Results for films with (110) faces: mean nearest-neighbour distance and surface energy

Listed below are 11 films with (110) faces with their mean nearest-neighbour distance and surface energy. All values were calculated with PET-OMat-S in UPET.

```
crystal	crystal structure	film	mean nearest-neighbour distance (Å)	surface energy (J/m²)
Cs3K2Cl5(110)	P4/mmm	11.5 Å	3.3755	0.130
MgAg2(110)	C2/m	5.9 Å	2.8253	0.806
MnGa(110)	P4/mmm	11.5 Å	2.6227	1.295
InCuTe2(110)	I-42d	8.9 Å	2.6171	0.287
CoPt(110)	P4/mmm	9.4 Å	2.6082	2.178
NiRu(110)	P4/mmm	7.2 Å	2.4958	2.463
FeW3(110)	Fm-3m	4.4 Å	2.4876	2.622
ZnGeAs2(110)	I-42d	4.1 Å	2.3968	0.469
TiVMnFe(110)	P4mm	4.1 Å	2.3495	2.494
ZrN(110)	rock salt	6.5 Å	2.1595	2.313
SiN2(110)	Pa-3	6.3 Å	1.5987	4.041
```

The highest surface energy in the table is found for SiN2(110) (4.041 J/m²), and the lowest for Cs3K2Cl5(110) (0.130 J/m²). The mean nearest-neighbour distance and the surface energy broadly run in opposite directions: the crystals with a larger mean nearest-neighbour distance mostly have a lower surface energy. This does not hold for CoPt(110) and ZnGeAs2(110). The mean nearest-neighbour distance of CoPt(110) is larger (2.6082 Å against 2.3968 Å), but its surface energy is higher, at 2.178 J/m² against 0.469 J/m².